For 14 crystals that contain scandium I calculated the volume per atom and density with PET-MAD-S 1.6, using UPET, and collected the results below. No calculation is behind the mean atomic mass. It is read off the formula.

| crystal | structure | volume per atom (Å³) | density (g/cm³) | mean atomic mass (u) |
|---|---|---|---|---|
| ScS | rock salt | 17.703 | 3.612 | 38.51 |
| ScInAg2F6 | Fm-3m | 16.003 | 5.079 | 48.95 |
| La2YScO6 | Amm2 | 15.008 | 5.617 | 50.77 |
| ScAl8Cu4 | I4/mmm | 14.519 | 4.531 | 39.62 |
| LaScO3 | Pnma | 13.254 | 5.810 | 46.37 |
| Sc3In2N5 | Immm | 11.797 | 6.116 | 43.45 |
| Sc5InN6 | Cmmm | 11.515 | 5.091 | 35.30 |
| Sc6InN7 | R-3m | 11.433 | 5.007 | 34.47 |
| Sc4GaInN6 | Cmmm | 11.274 | 5.504 | 37.37 |
| Sc2Al2BN5 | R3m | 11.190 | 3.335 | 22.47 |
| Sc5GaN6 | C2/m | 11.002 | 4.761 | 31.55 |
| LiScF4 | R-3m | 10.995 | 3.219 | 21.31 |
| Sc3AlInN5 | P2/m | 10.956 | 5.255 | 34.67 |
| Sc3GaN4 | I4/mmm | 10.925 | 4.952 | 32.58 |

ScS has the largest volume per atom in the table at 17.703 Å³, and Sc3GaN4 the smallest at 10.925 Å³. As a rule, though with exceptions, the mean atomic mass is higher where the volume per atom is larger. ScS and LaScO3 go against this. ScS has the larger volume per atom of the two (17.703 Å³ against 13.254 Å³), yet its mean atomic mass is lower: 38.51 u against 46.37 u. A similar volume per atom doesn't mean a similar mean atomic mass. LiScF4 has 10.995 Å³ and Sc3AlInN5 has 10.956 Å³, but their mean atomic mass comes out at 21.31 u and 34.67 u. Splitting the table: 8 crystals contain nitrogen, and their mean volume per atom is 11.261 Å³, against 14.580 Å³ for the remaining ones.